Using SevenNet 0.13.0 at the SevenNet-l3i5 level, the transverse speed of sound and longitudinal speed of sound were computed for 20 crystals that contain silicon, and the table below reports them.

```
crystal	transverse speed of sound (km/s)	longitudinal speed of sound (km/s)
Pt4SiGe (Pmc2_1)	1.000	3.4
Zn4SiGe3As8 (C2)	1.999	4.2
CoNiRuSi6 (P3m1)	2.046	6.1
Ni2PtSi4Ge (P2/m)	2.416	5.3
Co2NiPd3Si3 (Pm)	2.494	5.5
CdNi2Si (P6_3/mmc)	2.534	4.8
Hf3CoNiSi3 (Cmc2_1)	2.611	5.2
TiV3CoPd3Si4 (Pm)	2.861	6.1
Hf2SiGe3N8 (R-3m)	2.985	6.4
V3Si (Pm-3n)	3.046	6.6
ZrTaSiC (R3m)	3.060	5.7
SiGePb2O8 (Pmmm)	3.103	5.7
SiGe2Sn3N8 (C2)	3.203	6.3
HfTa4NbSi12 (I222)	3.219	6.0
Si3SnC2 (P321)	3.504	6.6
ZrSiN2O (Cc)	3.591	7.6
HfSiGeSnO8 (Pmmm)	3.885	7.2
MoSi2C3 (Imm2)	4.016	8.7
Mg5ZnSi2O10 (C2/m)	4.435	8.2
MgSiO3 (C2/m)	4.959	8.3
```

The two properties tend to move together: where the transverse speed of sound is higher, the longitudinal speed of sound is usually higher too. A counterexample appears with Hf3CoNiSi3 and CoNiRuSi6: with 2.611 km/s against 2.046 km/s, Hf3CoNiSi3 has the higher transverse speed of sound, and still its longitudinal speed of sound is lower, at 5.2 km/s compared with 6.1 km/s. Likewise, HfTa4NbSi12 has a higher transverse speed of sound than Hf2SiGe3N8 (3.219 km/s against 2.985 km/s), and still the longitudinal speed of sound of HfTa4NbSi12 is lower, with 6.0 km/s compared with 6.4 km/s. Averaged over the 5 crystals that contain oxygen, the longitudinal speed of sound is 7.4 km/s. For the rest of the table the mean is 5.8 km/s. Of the crystals in the table, MoSi2C3 has the highest longitudinal speed of sound, at 8.7 km/s, and Pt4SiGe the lowest longitudinal speed of sound, at 3.4 km/s. The calculations say nothing about whether each of these crystals can be made, and a number of them exist only on paper.